The table below gives the density of states near the Fermi level, change in volume per atom and substitution energy for 11 antimony-doped crystals. All numbers come from r2SCAN+D3(BJ) calculations run in VASP.

| crystal | crystal structure | defect | DOS within 0.4 eV of the Fermi level (states/eV per atom) | change in volume (%) | substitution energy (eV) |
|---|---|---|---|---|---|
| NbSe2 | P-6m2 | Sb-doped, cell of 36 atoms | 0.74 | 0.0 | 2.1 |
| TiPdMoS6 | Cm | Sb-doped, cell of 27 atoms | 0.26 | 1.4 | 0.9 |
| SnO | P4/nmm | Sb-doped, cell of 32 atoms | 0.07 | −2.3 | 1.2 |
| WMo3Te8 | Pm | Sb-doped, cell of 24 atoms | 0.30 | −2.4 | 0.9 |
| TaWTeS3 | P3m1 | Sb-doped, cell of 24 atoms | 0.27 | 3.2 | 4.5 |
| TaW3Te2S6 | P3m1 | Sb-doped, cell of 36 atoms | 0.17 | −0.8 | 0.2 |
| VMoTe3Se | P3m1 | Sb-doped, cell of 24 atoms | 0.46 | −1.5 | 1.3 |
| GeSnSe4 | P2/m | Sb-doped, cell of 24 atoms | 0.29 | 3.6 | 1.0 |
| PtSe2 | CdI2 type | Sb-doped, cell of 27 atoms | 0.26 | 3.5 | 0.9 |
| TiSnTe2S2 | P3m1 | Sb-doped, cell of 24 atoms | 0.40 | 0.2 | 0.6 |
| HfTiTe2Se2 | Pm | Sb-doped, cell of 24 atoms | 0.28 | −0.7 | 1.3 |

I could not find a clear trend between the change in volume per atom and the substitution energy in this table. Among these crystals, the change in volume per atom is largest for Sb-doped GeSnSe4, with 3.6 %. It is smallest for Sb-doped WMo3Te8, with −2.4 %.